**Table of lattice parameter a and density of states near the Fermi level for crystals of space group Pmmm that contain nickel**

Below are calculated values of lattice parameter a and density of states near the Fermi level for 12 crystals of space group Pmmm that contain nickel. The calculations used r2SCAN in VASP 6.6.1.

```
crystal       a (Å)  DOS within 0.2 eV of the Fermi level (states/eV per atom)
Al3Ni        2.7835                                                       0.38
Al4CoNi3     2.8182                                                       0.46
AlNiCuIr     2.9831                                                       0.43
Al4NiCu2Pt   3.0015                                                       0.23
TiAl2NiCu4   3.4694                                                       0.56
Fe2CoNi3Pt2  3.6435                                                       0.41
MnFeNi4Pt2   3.6617                                                       0.44
InNiCuPd     3.6854                                                       0.31
Mg2Co3Ni3C2  3.7094                                                       0.52
NiCuPdSn     3.7636                                                       0.41
NiCuPd4Sn2   3.9002                                                       0.39
NiAuPd4Sn2   3.9296                                                       0.46
```

NiAuPd4Sn2 has the largest lattice parameter a in the table, at 3.9296 Å. Al3Ni has the smallest, at 2.7835 Å. No clear link between lattice parameter a and density of states near the Fermi level appears here. The 5 crystals that contain aluminium have a mean lattice parameter a of 3.0111 Å. The others have a mean of 3.7562 Å.